**Calculated distance to the site's neighbours, change in volume per atom and density of states near the Fermi level for point defects in crystals that contain tantalum**

This table records the calculated distance to the site's neighbours, change in volume per atom and density of states near the Fermi level for 14 point defects in crystals that contain tantalum. All calculations were done with PBE in the unnamed code.

| crystal | crystal structure | defect | mean distance to neighbours (Å) | change in volume (%) | DOS within 0.4 eV of the Fermi level (states/eV per atom) |
|---|---|---|---|---|---|
| Ta2VN3 | P3 | 25% Ti | 2.15 | -1.946 | 0.18 |
| Zr3Ta2C5 | R-3m | 20% N | 2.32 | -1.343 | 0.27 |
| TaNb2P3 | P-6m2 | V-doped, cell of 24 atoms | 2.48 | -1.231 | 0.29 |
| TiTaAl4 | Amm2 | Ga-doped, cell of 36 atoms | 2.86 | -0.062 | 0.44 |
| TaW2 | Fmmm | 6.25% Nb, −1.2% biaxial strain in the (001) plane | 2.97 | 0.202 | 0.54 |
| Ti3Ta3Cu2Ru4 | P-3m1 | 8.33% Sc | 2.92 | 0.496 | 0.61 |
| Ti3TaSi3Ge | Pmm2 | Nb-doped, cell of 32 atoms | 2.86 | 0.548 | 0.59 |
| TiTa3C4 | Pmmm | Hf-doped, cell of 32 atoms | 2.26 | 0.670 | 0.30 |
| Ta2AsP | Imm2 | 5.56% Hf | 2.62 | 0.671 | 0.22 |
| TaWMoP3 | P3m1 | As-doped, cell of 24 atoms | 2.57 | 0.959 | 0.42 |
| Ta3Nb2C5 | R-3m | 16.7% Hf | 2.29 | 1.073 | 0.33 |
| Hf2TaNbC4 | C2/m | 12.5% Y | 2.39 | 1.346 | 0.29 |
| ScTaNb2Re2 | Imm2 | 25% Zr | 2.75 | 1.730 | 0.60 |
| TaWMoN3 | R3 | Bi-doped, +0.75% biaxial strain in the (0001) plane, cell of 24 atoms | 2.45 | 3.090 | 0.44 |

Of the crystals in the table, Ti3Ta3Cu2Ru4 with 8.33% Sc had the highest density of states near the Fermi level, at 0.61 states/eV per atom, and Ta2VN3 with 25% Ti the lowest density of states near the Fermi level, at 0.18 states/eV per atom. The distance to the site's neighbours and the density of states near the Fermi level mostly rose together: crystals with a larger distance to the site's neighbours generally showed a higher density of states near the Fermi level.

Ta2AsP with 5.56% Hf did not follow this tendency. Its distance to the site's neighbours was larger than that of Ta3Nb2C5 with 16.7% Hf (2.62 Å against 2.29 Å), yet its density of states near the Fermi level was lower, at 0.22 states/eV per atom against 0.33 states/eV per atom. The 4 crystals that contain carbon had a mean density of states near the Fermi level of 0.30 states/eV per atom, against 0.43 states/eV per atom for the remaining crystals.